Band gap and electron affinity across sheets that contain tin

Each of the 6 sheets that contain tin below appears with its band gap and electron affinity. The values come from calculations with LAK in VASP 6.6.1. A prior relaxation with rev-vdW-DF2 supplies the crystal structures for these calculations.

```
crystal         form  band gap (eV)  electron affinity (eV)
PtSn3Se8    2 layers            1.3                   4.811
SnSe        4 layers            1.2                   3.296
Sn2SeS      2 layers            1.1                   3.197
ZrSnS4      2 layers            0.9                   6.178
SnSb2Te4    2 layers            0.5                   4.031
GeSnSb4Te8  2 layers            0.4                   4.068
```

At the top of the range in band gap stands PtSn3Se8 with 1.3 eV. At the bottom stands GeSnSb4Te8 with 0.4 eV. We find no clear connection between the electron affinity and the band gap among these crystals. A mean band gap of 1.2 eV characterizes the 3 crystals that contain selenium, while the remaining crystals average 0.6 eV.